## Crystals that contain oxygen: maximum zone-centre phonon frequency without LO shift, shear modulus and longitudinal speed of sound

Below are the maximum zone-centre phonon frequency without LO shift, shear modulus and longitudinal speed of sound of 17 crystals that contain oxygen. All values come from SevenNet-0 calculations run in SevenNet.

```json
[
  {"crystal": "ZrFeO3", "structure": "R3c", "max. phonon at Γ, no LO shift (cm⁻¹)": 643.6, "shear modulus (GPa)": 45, "longitudinal speed of sound (km/s)": 6.1},
  {"crystal": "ScAl2RuO6", "structure": "R3", "max. phonon at Γ, no LO shift (cm⁻¹)": 610.9, "shear modulus (GPa)": 71, "longitudinal speed of sound (km/s)": 7.4},
  {"crystal": "Cu3AgO2", "structure": "R-3m", "max. phonon at Γ, no LO shift (cm⁻¹)": 578.0, "shear modulus (GPa)": 11, "longitudinal speed of sound (km/s)": 3.8},
  {"crystal": "Mg2GaIn3O8", "structure": "R-3m", "max. phonon at Γ, no LO shift (cm⁻¹)": 585.8, "shear modulus (GPa)": 53, "longitudinal speed of sound (km/s)": 6.1},
  {"crystal": "Ba2LaPO6", "structure": "Fm-3m", "max. phonon at Γ, no LO shift (cm⁻¹)": 738.4, "shear modulus (GPa)": 58, "longitudinal speed of sound (km/s)": 5.9},
  {"crystal": "CaZrAl2O6", "structure": "P4/mmm", "max. phonon at Γ, no LO shift (cm⁻¹)": 835.4, "shear modulus (GPa)": 114, "longitudinal speed of sound (km/s)": 8.7},
  {"crystal": "Mg4Cd3O7", "structure": "Imm2", "max. phonon at Γ, no LO shift (cm⁻¹)": 546.3, "shear modulus (GPa)": 33, "longitudinal speed of sound (km/s)": 5.7},
  {"crystal": "InFeO3", "structure": "R-3", "max. phonon at Γ, no LO shift (cm⁻¹)": 581.2, "shear modulus (GPa)": 61, "longitudinal speed of sound (km/s)": 6.4},
  {"crystal": "Na2ZnGeO4", "structure": "C222_1", "max. phonon at Γ, no LO shift (cm⁻¹)": 736.2, "shear modulus (GPa)": 23, "longitudinal speed of sound (km/s)": 5.1},
  {"crystal": "TiTaNbO6", "structure": "C2/m", "max. phonon at Γ, no LO shift (cm⁻¹)": 726.7, "shear modulus (GPa)": 70, "longitudinal speed of sound (km/s)": 6.7},
  {"crystal": "HfGeO4", "structure": "P-42_1m", "max. phonon at Γ, no LO shift (cm⁻¹)": 788.6, "shear modulus (GPa)": 100, "longitudinal speed of sound (km/s)": 6.5},
  {"crystal": "SnPb2O6", "structure": "C2/m", "max. phonon at Γ, no LO shift (cm⁻¹)": 561.1, "shear modulus (GPa)": 36, "longitudinal speed of sound (km/s)": 3.8},
  {"crystal": "NbRuO4", "structure": "P2_1/c", "max. phonon at Γ, no LO shift (cm⁻¹)": 600.8, "shear modulus (GPa)": 66, "longitudinal speed of sound (km/s)": 6.9},
  {"crystal": "MgCd2NiO4", "structure": "P3m1", "max. phonon at Γ, no LO shift (cm⁻¹)": 501.5, "shear modulus (GPa)": 21, "longitudinal speed of sound (km/s)": 4.8},
  {"crystal": "ZrHf3O8", "structure": "P2/m", "max. phonon at Γ, no LO shift (cm⁻¹)": 732.5, "shear modulus (GPa)": 90, "longitudinal speed of sound (km/s)": 6.2},
  {"crystal": "BaZrO3", "structure": "cubic perovskite", "max. phonon at Γ, no LO shift (cm⁻¹)": 472.1, "shear modulus (GPa)": 87, "longitudinal speed of sound (km/s)": 6.7},
  {"crystal": "Rb2CuAuO2", "structure": "C2/m", "max. phonon at Γ, no LO shift (cm⁻¹)": 589.2, "shear modulus (GPa)": 9, "longitudinal speed of sound (km/s)": 2.6}
]
```

As a rule of thumb for this table, the higher the shear modulus, the higher the longitudinal speed of sound, although the trend is not strict. The trend does not hold for ZrHf3O8 and NbRuO4. The shear modulus is 90 GPa for ZrHf3O8 and 66 GPa for NbRuO4, while the longitudinal speed of sound is 6.2 km/s for ZrHf3O8, which is lower than the 6.9 km/s of NbRuO4.